### Calculated volume per atom and density of crystals that contain sodium

For 12 crystals that contain sodium, we calculated the volume per atom and density with MACE-MPA-0, using MACE, and gathered the results in the table. The mean atomic mass is simply worked out from the formula, not calculated like the other properties.

| crystal | mean atomic mass (u) | volume per atom (Å³) | density (g/cm³) |
|---|---|---|---|
| NaBiSe2 (P4/mmm) | 97 | 26.494 | 6.1 |
| BaNaZrBiO6 (P4_2/mmc) | 56 | 15.132 | 6.1 |
| Na4IrO4 (I4/m) | 39 | 13.867 | 4.6 |
| NaTi2BiO6 (C2/m) | 42 | 15.939 | 4.4 |
| Cs2NaFeF6 (Fm-3m) | 46 | 17.998 | 4.2 |
| Na2NbVO6 (Fm-3m) | 29 | 11.828 | 4.0 |
| Na2ZnSe2 (Ibam) | 54 | 24.526 | 3.6 |
| Na4MgZnSi2O8 (P1) | 23 | 13.166 | 2.9 |
| K2NaAlAs2 (Ibam) | 46 | 27.367 | 2.8 |
| Na2ScPCO7 (P2_1/m) | 20 | 13.689 | 2.5 |
| Na7LiB4O10 (P1) | 17 | 11.678 | 2.4 |
| NaClO4 (P4_2/nmc) | 20 | 14.811 | 2.3 |

A larger volume per atom mostly comes with a higher mean atomic mass. Not every crystal fits. K2NaAlAs2 has a volume per atom of 27.367 Å³ and BaNaZrBiO6 one of 15.132 Å³, so the volume per atom of K2NaAlAs2 is larger. Yet the mean atomic mass of K2NaAlAs2 is lower: 46 u against 56 u. K2NaAlAs2 has the largest volume per atom in the table, at 27.367 Å³, and Na7LiB4O10 the smallest, at 11.678 Å³. Split the table in two. The 8 crystals that contain oxygen average 13.764 Å³ in volume per atom, the others 24.096 Å³.